Crystals of space group Imm2 that contain oxygen: computed lattice parameter c, lattice parameter b and mean nearest-neighbour distance

We calculated lattice parameter c, lattice parameter b and mean nearest-neighbour distance for 6 crystals of space group Imm2 that contain oxygen with PET-OMat-S+D3(BJ) in UPET, and the results are collected in the table below. Mean atomic mass is listed for reference only. It comes from the formula, not from the calculations.

```
crystal    c (Å)  b (Å)  mean atomic mass (u)  mean nearest-neighbour distance (Å)
ScSn2BiO6  6.136   8.22                  58.7                                 2.08
BaCaZr2O6  5.827   8.18                  45.6                                 2.18
ZrTiPb2O6  5.831   8.06                  64.9                                 2.05
LaScAl2O6  5.230   7.42                  33.4                                 1.96
ZrHfTi2O8  6.202   6.71                  41.1                                 1.98
NaNO2      5.561   5.47                  17.2                                 1.57
```

In most cases a larger mean nearest-neighbour distance goes along with a larger lattice parameter b. Compare BaCaZr2O6 with ScSn2BiO6: BaCaZr2O6 has the larger mean nearest-neighbour distance, 2.18 Å against 2.08 Å, and still its lattice parameter b is smaller, 8.18 Å against 8.22 Å.